Crystals of space group P-43m that contain antimony and their band gaps

The band gaps were calculated for 6 crystals of space group P-43m that contain antimony. The method is PBEsol0. The program is VASP 6.6.1. Relaxation of the structures was done earlier, with PBEsol. The mean atomic mass is not a calculated result. It follows from the formula.

| crystal | mean atomic mass (u) | band gap (eV) |
|---|---|---|
| La4Pt4Bi3Sb | 174 | 0.627 |
| La4Pt4BiSb3 | 159 | 1.432 |
| Y3ScPt4Sb4 | 132 | 1.615 |
| YSc3Pt4Sb4 | 124 | 1.666 |
| Al3GaSb4 | 80 | 1.871 |
| Al4Sb3P | 63 | 2.160 |

Ranking the crystals by the band gap gives the ranking by the mean atomic mass, turned around. The largest value of the band gap is 2.160 eV, for Al4Sb3P. The smallest is 0.627 eV, for La4Pt4Bi3Sb.